We calculated densities of states near the Fermi level for 13 crystals of four elements. The method was MS2 and the program was VASP. The results are collected in the table below. A different method, r2SCAN, was used to relax the structures first. One column needs no calculation at all. The mean atomic mass comes straight from the chemical formula.

| crystal | mean atomic mass (u) | DOS within 0.2 eV of the Fermi level (states/eV per atom) |
|---|---|---|
| TiTaVSi3 (Imm2) | 60.7 | 0.66 |
| Ta2Si3Ge3C2 (R3m) | 68.8 | 0.58 |
| CoNi3SiGe (P3m1) | 56.0 | 0.57 |
| HfTi2TaSi4 (Pmmm) | 70.9 | 0.53 |
| Ba2CoMoO6 (Fm-3m) | 52.6 | 0.47 |
| CaFePF (P4/nmm) | 36.5 | 0.46 |
| TaNb2CN2 (I4mm) | 67.8 | 0.41 |
| Cs2TeBrF6 (Fm-3m) | 58.7 | 0.41 |
| ZrHf2NbN4 (Cmmm) | 74.6 | 0.37 |
| TaW2CN2 (P3m1) | 98.1 | 0.33 |
| NiIrSiGe (Pmc2_1) | 87.9 | 0.32 |
| W2MoSi3Ge3 (I4mm) | 85.1 | 0.15 |
| Cs2HgPBr6 (P4/mmm) | 97.7 | 0.12 |

Most crystals with a higher mean atomic mass have a lower density of states near the Fermi level. This is a tendency, not a strict rule. TiTaVSi3 and CaFePF go against this tendency. TiTaVSi3 has the higher mean atomic mass of the two (60.7 u and 36.5 u), but its density of states near the Fermi level of 0.66 states/eV per atom is higher than that of CaFePF, which is 0.46 states/eV per atom. Of the crystals in the table, 5 contain tantalum. These have a mean density of states near the Fermi level of 0.50 states/eV per atom. The other crystals have a mean of 0.36 states/eV per atom.